### Longitudinal speed of sound, transverse speed of sound and Young's modulus of crystals that contain tungsten

For 13 crystals that contain tungsten, the longitudinal speed of sound, transverse speed of sound and Young's modulus were calculated with PBE using VASP. The results are collected in the following table.

```
crystal          longitudinal speed of sound (km/s)  transverse speed of sound (km/s)  Young's modulus (GPa)
AlFe2W (I4/mmm)                                5.94                             3.304                 294.98
HfWO4 (P4/mmm)                                 6.12                             3.137                 292.96
WMoSi4 (P2_1/m)                                7.58                             4.805                 427.76
WSe3 (P6/mmm)                                  4.25                             2.347                  75.07
ZrWGe (P3m1)                                   4.31                             1.839                  95.40
Li2WGeO6 (R-3)                                 7.03                             4.185                 266.18
TaW3 (Fm-3m)                                   4.89                             2.567                 317.16
HfWO4 (Cmmm)                                   5.96                             2.919                 221.58
Ta2WCN2 (Amm2)                                 6.28                             3.596                 458.03
WPb2 (P6_222)                                  3.02                             1.444                  81.91
TaWMoN3 (R3)                                   6.72                             3.736                 471.86
Ta3W (Fm-3m)                                   4.34                             2.102                 203.66
TaW2 (Fmmm)                                    4.77                             2.459                 289.47
```

The data suggest that longitudinal speed of sound and transverse speed of sound are linked, in the sense that a higher transverse speed of sound is mostly found together with a higher longitudinal speed of sound. Against this tendency, HfWO4 (P4/mmm) has a higher longitudinal speed of sound than AlFe2W (6.12 km/s and 5.94 km/s) but a lower transverse speed of sound (3.137 km/s and 3.304 km/s). The longitudinal speed of sound ranges from 3.02 km/s for WPb2 to 7.58 km/s for WMoSi4. Whether all of these crystals can actually be made is not addressed by calculations of this kind. Several exist only on paper.